The table collects the calculated band gaps of 8 crystals that contain oxygen, obtained with G0W0@LDA as implemented in ABINIT 10.8.3. Prior to these calculations, the structures were relaxed with PBEsol. No calculation is required for the mean atomic mass, which is determined by the formula.

```
crystal  structure  band gap (eV)  mean atomic mass (u)
SrZrO3         R3m           5.39                    45
ZrO2      fluorite           5.02                    41
CsCuO         Cmcm           2.00                    71
TaAlO4       P-4m2           4.93                    45
LiCuO         Cmcm           1.84                    29
HfTiO4      P4/mmm           2.79                    48
YTaO4        P-4m2           4.02                    56
PbTiO3        P4mm           3.19                    61
```

The largest band gap in the table is found for SrZrO3 (5.39 eV), and the smallest band gap for LiCuO (1.84 eV). No clear relation between band gap and mean atomic mass is apparent in this table.